Below are Poisson's ratio, elastic constant C12, elastic constant C44 and longitudinal speed of sound of 9 crystals with the cubic perovskite structure. All values were calculated with LAK using VASP 6.6.1.

| crystal | Poisson's ratio | C12 (GPa) | C44 (GPa) | longitudinal speed of sound (km/s) |
|---|---|---|---|---|
| LiSrH3 | 0.10 | 12 | 48 | 6.2 |
| BaSnO3 | 0.24 | 95 | 109 | 6.5 |
| SrTiO3 | 0.24 | 101 | 109 | 8.1 |
| SrHfO3 | 0.25 | 85 | 90 | 6.6 |
| HfPbO3 | 0.27 | 97 | 82 | 5.5 |
| SrHfS3 | 0.28 | 43 | 34 | 5.3 |
| TiGeO3 | 0.29 | 119 | 84 | 8.1 |
| SrHfSe3 | 0.30 | 38 | 26 | 4.3 |
| KHgCl3 | 0.37 | 23 | 6 | 3.5 |

A higher Poisson's ratio tends to go with a lower elastic constant C44 in this set. Counterexample: SrHfO3, Poisson's ratio 0.25, elastic constant C44 90 GPa, against LiSrH3, Poisson's ratio 0.10, elastic constant C44 48 GPa. The Poisson's ratio is higher for SrHfO3, the elastic constant C44 higher.